Computed band gap, formation energy and mean nearest-neighbour distance of crystals of space group C2

For 15 crystals of space group C2, we calculated the band gap, formation energy and mean nearest-neighbour distance with r2SCAN, using GPAW. The results are collected in the table.

```
crystal       band gap (eV)  formation energy (eV/atom)  mean nearest-neighbour distance (Å)
Ti2GeO6               4.299                     -2.6844                                1.775
TiGe4SnO12            3.781                     -1.9932                                1.770
SiC3                  2.269                      0.9533                                1.669
Al2B3Sb5              0.901                      0.1945                                2.367
Si11Ge                0.764                      0.0040                                2.361
Ta3NbN4               0.658                     -1.2936                                2.213
TaNb3N4               0.588                     -1.3086                                2.213
Al3GaRu2              0.172                     -0.6942                                2.569
Hf2Si3Ge              0.000                     -0.4575                                2.650
Ti2WSi2Ge4            0.000                     -0.2924                                2.593
TaAl2W3Mo2            0.000                     -0.1829                                2.572
TiNbSi2Ge2            0.000                     -0.4255                                2.582
TiWSi2Ge2             0.000                     -0.2199                                2.534
ZrHfTi2Nb2N6          0.000                     -1.6519                                2.169
Ti2WSi3Ge3            0.000                     -0.3251                                2.584
```

Crystals with a larger mean nearest-neighbour distance tend to have a smaller band gap. Not every pair fits. Take Al2B3Sb5 (mean nearest-neighbour distance 2.367 Å, band gap 0.901 eV) and ZrHfTi2Nb2N6 (mean nearest-neighbour distance 2.169 Å, band gap 0.000 eV): Al2B3Sb5 has the larger mean nearest-neighbour distance, yet its band gap is larger.

Keep in mind that these results do not show whether every crystal here can actually be made, and some are known only from calculations.